# Minimum direct gap and lattice parameter a for a set of crystals of space group F-43m that contain oxygen

Listed here are the minimum direct gap and lattice parameter a of 7 crystals of space group F-43m that contain oxygen. All values were obtained from PBEsol calculations run in GPAW.

```
crystal,minimum direct gap (eV),a (Å)
KLaHfSnO6,3.067,8.1431
KBaNbSnO6,3.293,8.1077
SrZrTiSnO6,2.475,8.0176
BaHfMoO6,1.379,7.9996
SrMgHfTiO6,1.607,7.9391
SrHfMoO6,1.357,7.9297
CaHfMoO6,1.343,7.8903
```

- In terms of lattice parameter a, KLaHfSnO6 comes out on top with 8.1431 Å, and CaHfMoO6 at the bottom with 7.8903 Å.
- Minimum direct gap and lattice parameter a follow each other loosely: the crystals with a larger minimum direct gap are mostly those with a larger lattice parameter a.
- Exceptions exist, such as KBaNbSnO6 compared with KLaHfSnO6. The minimum direct gap of KBaNbSnO6 (3.293 eV) is larger than that of KLaHfSnO6 (3.067 eV), but its lattice parameter a (8.1077 Å) is smaller than 8.1431 Å.
- Averaged over the 3 crystals that contain tin, the lattice parameter a comes to 8.0895 Å, while the other crystals give a mean of 7.9397 Å.
- The series CaHfMoO6 7.8903 Å, SrHfMoO6 7.9297 Å, BaHfMoO6 7.9996 Å differs only in one element, taken from successive rows of the same group. The lattice parameter a rises steadily along it.